### Crystals that contain magnesium: volume per atom and elastic constant C13

UPET calculations with PET-OMAD-S give the volume per atom and elastic constant C13 listed here for 10 crystals that contain magnesium.

| crystal | structure | volume per atom (Å³) | C13 (GPa) |
|---|---|---|---|
| Mg2BeCd2Te5 | R3m | 31.37 | 27.24 |
| MgHg3Se2S2 | P3m1 | 26.36 | 37.98 |
| MgZn2Se3 | I-4m2 | 23.58 | 46.81 |
| Mg2CdS3 | I-4m2 | 23.24 | 50.97 |
| MgAg2SnS4 | I-42m | 23.21 | 49.73 |
| Li3MgCd4 | P-4m2 | 18.39 | 41.51 |
| MgHfP2 | R-3m | 18.31 | 64.13 |
| Mg2ZnCuS4 | P4mm | 16.14 | 57.43 |
| MgPt | WC type | 15.94 | 115.01 |
| CaMgO2 | R-3m | 11.40 | 67.38 |

Volume per atom ranges from 11.40 Å³ for CaMgO2 to 31.37 Å³ for Mg2BeCd2Te5. The elastic constant C13 and the volume per atom tend to move in opposite directions: a higher elastic constant C13 mostly comes with a smaller volume per atom. The trend fails for Mg2CdS3 against Li3MgCd4. Elastic constant C13: 50.97 GPa and 41.51 GPa. Volume per atom: 23.24 Å³ and 18.39 Å³. So Mg2CdS3 has the higher elastic constant C13, yet its volume per atom is larger. Averaged over the 3 crystals that contain cadmium, the volume per atom is 24.33 Å³. The remaining crystals average 19.28 Å³.